For 8 crystals that contain sulfur, the effective electron mass and band gap were calculated with rev-vdW-DF2 using Quantum ESPRESSO 7.5. The results are collected in the following table. The mean atomic mass listed in the table is not a result of the calculations but follows directly from the chemical formula.

```
crystal          electron mass (mₑ)  mean atomic mass (u)  band gap (eV)
P2S3 (P2_1/c)                  1.21                    32          2.002
AgCSN (P2_1/m)                 0.58                    41          1.880
BiSI (Pnma)                    0.33                   123          1.655
Sn3Se2S4 (P3m1)                0.35                    71          0.703
PtS2 (P6_3mc)                  0.28                    86          0.692
InSbS (Pm)                     0.34                    90          0.682
Ge4SnTe4S (R3m)                0.26                    95          0.579
Sn3Se5S (P3m1)                 0.29                    87          0.442
```

As a rule, the crystals whose band gap is larger are also those whose effective electron mass is larger. The tendency is not without exceptions. One departure from the trend concerns BiSI and Sn3Se2S4. With a band gap of 1.655 eV, BiSI lies above Sn3Se2S4 at 0.703 eV, but its effective electron mass, 0.33 mₑ, is smaller than that of Sn3Se2S4, 0.35 mₑ. Of the crystals in the table, P2S3 has the largest band gap at 2.002 eV, and Sn3Se5S the smallest at 0.442 eV. For the 3 crystals that contain tin, the band gap averages 0.575 eV. The corresponding figure for the other crystals is 1.382 eV.